### Minimum direct gap and mean nearest-neighbour distance of crystals that contain bismuth

For each of 10 crystals that contain bismuth, the table shows the minimum direct gap and mean nearest-neighbour distance. These are calculated values (LDA, VASP).

| crystal | minimum direct gap (eV) | mean nearest-neighbour distance (Å) |
|---|---|---|
| Bi5SbTe5Se4 (Cm) | 0.150 | 2.94 |
| CuBiSeO (P4/nmm) | 0.411 | 2.38 |
| NaBiS2 (I4_1/amd) | 0.829 | 2.78 |
| Bi4TeSO4 (Cmmm) | 1.181 | 2.50 |
| Li2SnBiAsS6 (P3) | 1.283 | 2.51 |
| ZnAlBiS4 (I-4) | 1.796 | 2.33 |
| LaSc2BiO6 (P-3m1) | 2.130 | 2.10 |
| SnPbBi2O6 (R3) | 2.243 | 2.17 |
| Ba6Na2BiSbO12 (R-3) | 2.374 | 2.24 |
| LaAl2BiO6 (P4/mmm) | 3.320 | 2.02 |

Ordering the crystals by rising minimum direct gap puts them roughly in order of falling mean nearest-neighbour distance. The tendency does not hold for Li2SnBiAsS6 and CuBiSeO. With 1.283 eV, Li2SnBiAsS6 has a larger minimum direct gap than CuBiSeO (0.411 eV), while its mean nearest-neighbour distance, 2.51 Å, is larger than that of CuBiSeO (2.38 Å). By mean nearest-neighbour distance, Bi5SbTe5Se4 comes out on top with 2.94 Å and LaAl2BiO6 at the bottom with 2.02 Å.